Point defects in crystals that contain scandium: substitution energy, maximum gap near the Fermi level, distance to the site's neighbours and change in volume per atom

For 14 point defects in crystals that contain scandium, the substitution energy, maximum gap near the Fermi level, distance to the site's neighbours and change in volume per atom were calculated at the PBE level using Quantum ESPRESSO 7.5. The results are collected in the following table.

```
crystal     crystal structure                      defect  substitution energy (eV)  max. gap near the Fermi level (eV)  mean distance to neighbours (Å)  change in volume (%)
Y2Sc3In2N7               Imm2  Zr-doped, cell of 28 atoms                     −4.18                                0.77                            2.276                −0.547
Sc2GaInN4              I4/mmm  Ti-doped, cell of 32 atoms                     −3.46                                0.53                            2.149                 1.030
Sc4InN5                  C2/m   O-doped, cell of 30 atoms                     −2.76                                0.84                            2.334                −0.145
LiScS2                   R-3m  Cl-doped, cell of 28 atoms                      0.09                                1.69                            2.776                −0.171
ScAlGa2O6                  R3  Mg-doped, cell of 40 atoms                      0.29                                3.77                            2.111                −0.524
Sc2GaN3                 P-3m1  Zr-doped, cell of 24 atoms                      0.40                                0.72                            2.233                 0.579
ScGaCu2O4               P-3m1  Zn-doped, cell of 32 atoms                      1.49                                1.47                            2.145                 0.868
ScAlN2                   C2/m  Si-doped, cell of 24 atoms                      1.90                                1.17                            2.067                 0.525
ScAl2InN4                  Pm  Ge-doped, cell of 32 atoms                      4.20                                0.75                            2.447                 4.946
ScAl2N3                 P-3m1   C-doped, cell of 36 atoms                      4.53                                1.94                            2.140                 0.747
YSc2N3                   C2/m  Cd-doped, cell of 24 atoms                      5.95                                0.58                            2.450                 1.592
ScAl2InO6                  R3   W-doped, cell of 40 atoms                      7.19                                3.23                            2.120                 0.720
ScAlO3                    R3c  Cd-doped, cell of 40 atoms                      7.24                                4.31                            2.230                 4.765
Sc3AlN4                 Pm-3m  Si-doped, cell of 32 atoms                      7.93                                0.61                            2.405                 4.700
```

Reading down the substitution energy column, the highest value is that of Si-doped Sc3AlN4, 7.93 eV, and the lowest value is that of Zr-doped Y2Sc3In2N7, −4.18 eV. The substitution energy and the change in volume per atom tend to rise together: where the substitution energy is higher, the change in volume per atom is usually larger too. The trend does not hold for every pair. Si-doped ScAlN2 has the higher substitution energy (1.90 eV against −3.46 eV), yet its change in volume per atom is smaller than that of Ti-doped Sc2GaInN4 (0.525 % against 1.030 %).

The defects are neutral, and their energies refer to atoms exchanged with the pure elements.